## Calculated density of states near the Fermi level, surface energy and work function of films that contain antimony

We calculated the density of states near the Fermi level, surface energy and work function of 9 films that contain antimony with PBE as implemented in CP2K, and the values are collected in the table.

| crystal | crystal structure | film | DOS within 0.2 eV of the Fermi level (states/eV per atom) | surface energy (J/m²) | work function (eV) |
|---|---|---|---|---|---|
| NiSb(10-10) | NiAs type | 3.4 Å | 1.264 | 0.744 | 4.9 |
| GeSb2Te4(10-11) | R-3m | 7.5 Å | 0.656 | 0.240 | 4.9 |
| LaPd2Sb2(100) | P4/nmm | 9.4 Å | 0.541 | 0.686 | 4.1 |
| CrSb2(010) | Pnnm | 13.8 Å | 0.518 | 0.723 | 4.8 |
| PdSbTe(001) | P2_13 | 13.3 Å | 0.443 | 0.411 | 4.6 |
| In2SbP(11-20) | R-3m | 8.0 Å | 0.442 | 0.463 | 4.2 |
| Li2PtSb(110) | F-43m | 4.5 Å | 0.409 | 0.579 | 3.7 |
| ScSb(001) | rock salt | 17.7 Å | 0.154 | 0.543 | 4.5 |
| LaSb(001) | rock salt | 12.9 Å | 0.120 | 0.497 | 3.9 |

When the crystals were compared pairwise, the one with the larger work function usually also had the higher density of states near the Fermi level. Compared with LaPd2Sb2(100), PdSbTe(001) had a larger work function (4.6 eV against 4.1 eV) but a lower density of states near the Fermi level (0.443 states/eV per atom against 0.541 states/eV per atom), contrary to the trend.